Computed density and mean nearest-neighbour distance of selected crystals that contain selenium

For 8 crystals that contain selenium, the table reports the density and mean nearest-neighbour distance, computed at the PET-OMAD-S level in UPET. Mean atomic masses are included for reference. They follow from the formula of each crystal.

\begin{tabular}{lrrrr}
\hline
crystal & structure & density (g/cm³) & mean atomic mass (u) & mean nearest-neighbour distance (Å) \\
\hline
SnPb3Se2S2 & Pmmm & 7.51 & 120.3 & 2.97 \\
NaAuSe & P6\_3/mmc & 7.35 & 99.6 & 2.77 \\
GaTlSe2 & I4/mcm & 7.09 & 108.0 & 2.63 \\
SrPb3Se2S2 & R-3m & 7.04 & 116.4 & 3.00 \\
ScPbSe2 & P4/mmm & 7.01 & 102.5 & 2.89 \\
Zn4TeSe2S & I-42m & 5.27 & 72.4 & 2.40 \\
Zn5Se2S3 & R3m & 4.72 & 58.1 & 2.34 \\
LiAlSe2 & I-42d & 3.48 & 48.0 & 2.43 \\
\hline
\end{tabular}

Crystals with a higher mean atomic mass tend to have a larger mean nearest-neighbour distance as well, although the relation is not strict. SnPb3Se2S2 and SrPb3Se2S2 run against the tendency: with a mean atomic mass of 120.3 u against 116.4 u, SnPb3Se2S2 has the higher mean atomic mass, whereas its mean nearest-neighbour distance, 2.97 Å against 3.00 Å, is smaller. SrPb3Se2S2 shows the largest mean nearest-neighbour distance in the set, 3.00 Å, while Zn5Se2S3 shows the smallest, 2.34 Å.